Crystals that contain zinc and their formation energy, band gap and volume per atom

Here we collect 14 crystals that contain zinc. For each one the table gives the formation energy, band gap and volume per atom, calculated with rVV10 using the unnamed plane-wave code.

```json
[
  {"crystal": "ZnCdO2 (P4mm)", "formation energy (eV/atom)": -0.9686, "band gap (eV)": 0.00, "volume per atom (Å³)": 14.110},
  {"crystal": "ZnPbS2 (P3m1)", "formation energy (eV/atom)": -0.6254, "band gap (eV)": 0.68, "volume per atom (Å³)": 26.760},
  {"crystal": "ZnCoS2 (P-4m2)", "formation energy (eV/atom)": -0.3685, "band gap (eV)": 0.43, "volume per atom (Å³)": 19.152},
  {"crystal": "ZnMoO4 (C2/c)", "formation energy (eV/atom)": -1.9365, "band gap (eV)": 2.54, "volume per atom (Å³)": 12.316},
  {"crystal": "Zr4Ti4ZnAg3 (I4mm)", "formation energy (eV/atom)": -0.0705, "band gap (eV)": 0.00, "volume per atom (Å³)": 19.316},
  {"crystal": "ZnFeO2 (P4mm)", "formation energy (eV/atom)": -0.9999, "band gap (eV)": 0.00, "volume per atom (Å³)": 11.028},
  {"crystal": "ZnWO4 (C2/c)", "formation energy (eV/atom)": -2.0671, "band gap (eV)": 3.07, "volume per atom (Å³)": 12.395},
  {"crystal": "ZnPbO2 (P2_1/m)", "formation energy (eV/atom)": -1.2585, "band gap (eV)": 1.55, "volume per atom (Å³)": 17.218},
  {"crystal": "ZnH10C10Br4N2 (P2_1/c)", "formation energy (eV/atom)": -0.3181, "band gap (eV)": 1.66, "volume per atom (Å³)": 13.621},
  {"crystal": "ZnSnS2 (Pm)", "formation energy (eV/atom)": -0.6051, "band gap (eV)": 0.00, "volume per atom (Å³)": 25.959},
  {"crystal": "MnZnCl4 (C2/m)", "formation energy (eV/atom)": -1.2486, "band gap (eV)": 1.61, "volume per atom (Å³)": 22.202},
  {"crystal": "ZnFe2Pd (P4/mmm)", "formation energy (eV/atom)": 0.1880, "band gap (eV)": 0.00, "volume per atom (Å³)": 13.717},
  {"crystal": "ZnWO4 (I4_1/a)", "formation energy (eV/atom)": -2.0090, "band gap (eV)": 1.96, "volume per atom (Å³)": 11.675},
  {"crystal": "ZnSn3O4 (P4mm)", "formation energy (eV/atom)": -1.3478, "band gap (eV)": 1.24, "volume per atom (Å³)": 18.104}
]
```

On the whole, a higher formation energy goes with a smaller band gap in this table. Expect some exceptions. An example that breaks the pattern: ZnH10C10Br4N2 (formation energy -0.3181 eV/atom, band gap 1.66 eV) and ZnFeO2 (formation energy -0.9999 eV/atom, band gap 0.00 eV). Although the formation energy of ZnH10C10Br4N2 is higher, its band gap is larger.